The table lists the mean nearest-neighbour distances of 14 crystals of space group P3m1, calculated with PBE in CP2K 2026.2. Mean atomic masses are taken from the formulas, not from the calculations. Some of these crystals exist only on paper. Calculations like these cannot tell whether each of them can be made.

```json
[
  {"crystal": "Hg2TeSe", "mean atomic mass (u)": 151.94, "mean nearest-neighbour distance (Å)": 2.766},
  {"crystal": "NbSi2C3", "mean atomic mass (u)": 30.85, "mean nearest-neighbour distance (Å)": 1.938},
  {"crystal": "GaInAs2", "mean atomic mass (u)": 83.60, "mean nearest-neighbour distance (Å)": 2.560},
  {"crystal": "Ga6Sb2P3N", "mean atomic mass (u)": 64.07, "mean nearest-neighbour distance (Å)": 2.356},
  {"crystal": "Zr3Mo3C2N4", "mean atomic mass (u)": 53.46, "mean nearest-neighbour distance (Å)": 2.248},
  {"crystal": "LuScO3", "mean atomic mass (u)": 53.58, "mean nearest-neighbour distance (Å)": 2.165},
  {"crystal": "Ge3Sn2Pb3", "mean atomic mass (u)": 134.61, "mean nearest-neighbour distance (Å)": 2.774},
  {"crystal": "SiSn5", "mean atomic mass (u)": 103.61, "mean nearest-neighbour distance (Å)": 2.763},
  {"crystal": "WSiC2", "mean atomic mass (u)": 58.99, "mean nearest-neighbour distance (Å)": 1.938},
  {"crystal": "TaVC", "mean atomic mass (u)": 81.30, "mean nearest-neighbour distance (Å)": 2.093},
  {"crystal": "In3Sb2As", "mean atomic mass (u)": 110.48, "mean nearest-neighbour distance (Å)": 2.783},
  {"crystal": "Ta4WMoC6", "mean atomic mass (u)": 89.64, "mean nearest-neighbour distance (Å)": 2.206},
  {"crystal": "Al3As2N", "mean atomic mass (u)": 40.80, "mean nearest-neighbour distance (Å)": 2.194},
  {"crystal": "Al2InSbP2", "mean atomic mass (u)": 58.75, "mean nearest-neighbour distance (Å)": 2.452}
]
```

In general, the mean nearest-neighbour distance increases with the mean atomic mass, though not in every case. TaVC and Zr3Mo3C2N4 go against this. TaVC has the higher mean atomic mass (81.30 u against 53.46 u), yet its mean nearest-neighbour distance, 2.093 Å, is smaller than that of Zr3Mo3C2N4, 2.248 Å. For WSiC2 the mean atomic mass is 58.99 u, for Al2InSbP2 it is 58.75 u, almost the same. The mean nearest-neighbour distance, by contrast, is 1.938 Å for WSiC2 and 2.452 Å for Al2InSbP2.